We calculated elastic constant C13 and shear modulus for 18 crystals of space group I-42m with PET-OMAD-S, using UPET, and put the results in the table below. The mean atomic mass follows directly from the chemical formula, so no calculation was needed for it.

\begin{tabular}{lrrr}
\hline
crystal & C13 (GPa) & shear modulus (GPa) & mean atomic mass (u) \\
\hline
Cu2HgBr4 & 14 & 6.21 & 92.5 \\
Rb3VO8 & 18 & 14.95 & 36.3 \\
Rb3TaO8 & 20 & 10.99 & 47.1 \\
Ga2HgTe4 & 23 & 13.07 & 121.5 \\
NaMg2AlTe4 & 27 & 9.07 & 76.1 \\
CdAg2GeTe4 & 38 & 15.51 & 113.9 \\
LiZn2InSe4 & 38 & 20.17 & 71.1 \\
In4SbAs2P & 43 & 25.16 & 95.2 \\
Cu2HgGeTe4 & 44 & 18.14 & 113.8 \\
Ga4SbAs2P & 46 & 38.65 & 72.7 \\
Mg2AlCuSe4 & 48 & 19.30 & 56.9 \\
Al4SbAs2P & 50 & 36.05 & 51.3 \\
MgZn2CdS4 & 57 & 23.66 & 49.5 \\
Cu2HgSiS4 & 69 & 27.64 & 60.5 \\
ZnCu2GeS4 & 69 & 32.84 & 49.2 \\
TiZnCu2S4 & 76 & 17.32 & 46.1 \\
NbCu3S4 & 83 & 16.60 & 51.5 \\
GaAl3N4 & 148 & 110.50 & 25.8 \\
\hline
\end{tabular}

There's a general trend here: the higher the shear modulus, the higher the elastic constant C13, more or less. One exception is Ga4SbAs2P against NbCu3S4: Ga4SbAs2P has the higher shear modulus (38.65 GPa versus 16.60 GPa), but its elastic constant C13 is lower, 46 GPa versus 83 GPa.

Look at Al4SbAs2P 36.05 GPa, Ga4SbAs2P 38.65 GPa, In4SbAs2P 25.16 GPa. One element moves down the group, and shear modulus doesn't move in a single direction. Of the crystals listed, 3 contain gallium. Their shear modulus averages 54.07 GPa, against 19.57 GPa for the remaining ones.